Calculated lattice parameter a and formation energy for crystals of the CsCl type

For 13 crystals of the CsCl type, the lattice parameter a and formation energy were calculated with PBEsol, using VASP 6.6.1, and are listed in the table.

```
crystal   a (Å)  formation energy (eV/atom)
GaNi     2.8731                     −0.4219
CaMg     3.9263                     −0.0883
LaAg     3.7523                     −0.2218
InBi     3.8242                      0.0440
AgRu     3.1018                      0.8957
InTe     3.7853                     −0.0983
InAg     3.4269                      0.0348
InCu     3.2271                      0.1380
LiI      3.8102                     −1.1059
TiCu     3.0411                     −0.0471
MnRh     2.9876                     −0.0888
CoGe     2.8812                     −0.1118
TiPd     3.1305                     −0.4759
```

In this table, the formation energy and the lattice parameter a show no clear relation to each other. The 3 crystals that contain silver have a mean formation energy of 0.2362 eV/atom, while the others have a mean of −0.2256 eV/atom.